**Computed volume per atom and Fermi velocity in crystals of four elements**

Calculations with PBEsol in GPAW 26.7.0 give the volume per atom and Fermi velocity of the 9 crystals of four elements listed here.

| crystal | structure | volume per atom (Å³) | mean Fermi velocity (×10⁵ m/s) |
|---|---|---|---|
| TiRuCN | P3m1 | 9.74 | 2.940 |
| NbFeCoSi | F-43m | 12.26 | 2.618 |
| NbAlCoNi | Pmmm | 12.89 | 3.413 |
| AlNiCuAg | F-43m | 13.08 | 8.494 |
| MnWAsP | P3m1 | 14.12 | 3.485 |
| YNbCS | R3m | 15.34 | 3.445 |
| LiCuRhBi | F-43m | 15.80 | 5.292 |
| HfGeSnC | P3m1 | 19.21 | 3.707 |
| InAgPI | R3m | 23.82 | 5.206 |

The highest Fermi velocity in the table belongs to AlNiCuAg (8.494 ×10⁵ m/s), the lowest to NbFeCoSi (2.618 ×10⁵ m/s). As a rule, the crystals with the larger volume per atom are also those whose Fermi velocity is higher. The trend does not hold everywhere. Compared with AlNiCuAg, HfGeSnC has a larger volume per atom (19.21 Å³ against 13.08 Å³), but its Fermi velocity is lower (3.707 ×10⁵ m/s against 8.494 ×10⁵ m/s). Of the crystals listed, 3 contain niobium. Their mean Fermi velocity is 3.159 ×10⁵ m/s, while that of the others is 4.854 ×10⁵ m/s.